The surface energy and mean nearest-neighbour distance in this table rest on calculations with PET-OMAD-S in UPET and cover 10 films with (010) faces that contain sulfur.

| crystal | crystal structure | film | surface energy (J/m²) | mean nearest-neighbour distance (Å) |
|---|---|---|---|---|
| Pb2SeS(010) | C2/m | 10.5 Å | 0.52 | 2.87 |
| BiSb3Te4S2(010) | Cm | 8.3 Å | 0.29 | 2.67 |
| ZnCd2SeS2(010) | Imm2 | 18.2 Å | 0.43 | 2.40 |
| HfTiS4(010) | Pc | 12.4 Å | 0.97 | 2.38 |
| Zn2Cd3S5(010) | Cm | 8.1 Å | 0.42 | 2.36 |
| Zn2SeS(010) | Cm | 9.7 Å | 0.44 | 2.31 |
| Zn4SeS3(010) | Cm | 7.7 Å | 0.41 | 2.28 |
| AlGa2InS6(010) | Cm | 7.4 Å | 0.52 | 2.26 |
| PdSeS(010) | Pca2_1 | 5.7 Å | 0.87 | 2.25 |
| Ga2S3(010) | Cc | 9.5 Å | 0.48 | 2.23 |

In these crystals, the mean nearest-neighbour distance does not follow the surface energy in any clear way. The surface energy ranges from 0.29 J/m² for BiSb3Te4S2(010) to 0.97 J/m² for HfTiS4(010). The 4 crystals that contain zinc have a mean surface energy of 0.42 J/m², the others a mean of 0.61 J/m².